# Density and mean nearest-neighbour distance of crystals of four elements

I calculated density and mean nearest-neighbour distance for 10 crystals of four elements with PET-MAD-S 1.6, using UPET. The results are collected in the table below.

| crystal | structure | density (g/cm³) | mean nearest-neighbour distance (Å) |
|---|---|---|---|
| Ba2SrPt3Sb3 | R32 | 8.359 | 2.930 |
| GaIn4As2N3 | R3m | 6.274 | 2.229 |
| NaCSN | R3m | 1.711 | 1.640 |
| AlGa5P2N4 | P3m1 | 4.937 | 2.009 |
| Al2In4Sb3As3 | Cm | 5.165 | 2.612 |
| BaSrBr2F2 | R-3m | 4.087 | 2.855 |
| HfW2SnTe8 | C2/m | 7.703 | 2.790 |
| Pb6Te2SeS3 | C2/m | 7.744 | 3.036 |
| La3Sc3Hg2C2 | P-4m2 | 7.036 | 2.567 |
| GaIn3As2P2 | P-4m2 | 5.066 | 2.530 |

On the whole, a higher density goes with a larger mean nearest-neighbour distance in this table. This does not hold for GaIn4As2N3 and BaSrBr2F2. Although GaIn4As2N3 has the higher density (6.274 g/cm³ against 4.087 g/cm³), its mean nearest-neighbour distance of 2.229 Å is smaller than that of BaSrBr2F2, 2.855 Å. I find the highest density for Ba2SrPt3Sb3 (8.359 g/cm³) and the lowest for NaCSN (1.711 g/cm³).